**Crystals with the rock-salt structure: refractive index at 589 nm and Poisson's ratio**

Here we compare 6 crystals with the rock-salt structure by their refractive index at 589 nm and Poisson's ratio. Every value comes from an r2SCAN calculation in VASP.

| crystal | refractive index at 589 nm | Poisson's ratio |
|---|---|---|
| HgS | 3.85 | 0.4044 |
| CdS | 3.10 | 0.2970 |
| CdO | 2.53 | 0.3446 |
| MgO | 1.70 | 0.1816 |
| VN | 0.76 | 0.2775 |
| ZrN | 0.17 | 0.2533 |

Between MgO, at 0.1816, and HgS, at 0.4044, lie the Poisson's ratios of all the other crystals. Crystals with a higher Poisson's ratio mostly have a higher refractive index at 589 nm as well. With a Poisson's ratio of 0.3446, CdO outranks CdS at 0.2970. Its refractive index at 589 nm, however, comes out lower: 2.53 for CdO against 3.10 for CdS.